### Calculated minimum direct gap and ionisation energy of films with (11-20) faces

We calculate the minimum direct gap and ionisation energy of 9 films with (11-20) faces with PBE0@PBE, using GPAW, and collect the results in the table below. A relaxation with PBE precedes these calculations and fixes the structures.

| crystal | crystal structure | film | minimum direct gap (eV) | ionisation energy (eV) |
|---|---|---|---|---|
| NaHClF(11-20) | R3m | 10.2 Å | 6.9 | 8.42 |
| LiTaO3(11-20) | R3c | 10.4 Å | 6.0 | 8.24 |
| SrPbCl4(11-20) | – | 8 Å, Pb at the surface | 5.5 | 7.65 |
| ZnCdSe2(11-20) | P3m1 | 4.2 Å | 4.0 | 7.06 |
| AlN(11-20) | wurtzite | 4.7 Å | 3.9 | 6.64 |
| CsMgHCl2(11-20) | – | 7 Å, H at the surface | 5.9 | 6.58 |
| Al2GaAsP2(11-20) | P3m1 | 3.9 Å | 3.6 | 6.56 |
| AlGaInP3(11-20) | P3m1 | 6.0 Å | 2.1 | 6.28 |
| AgBiS2(11-20) | R-3m | 8.1 Å | 2.4 | 5.68 |

In most cases a higher ionisation energy comes with a larger minimum direct gap. ZnCdSe2(11-20) departs from this tendency. Its ionisation energy is higher than that of CsMgHCl2(11-20) (7.06 eV against 6.58 eV), but its minimum direct gap is smaller (4.0 eV against 5.9 eV). The 3 crystals that contain chlorine have a mean minimum direct gap of 6.1 eV, and the others have one of 3.7 eV. Among the crystals, NaHClF(11-20) reaches the largest minimum direct gap with 6.9 eV, while AlGaInP3(11-20) shows the smallest minimum direct gap with 2.1 eV.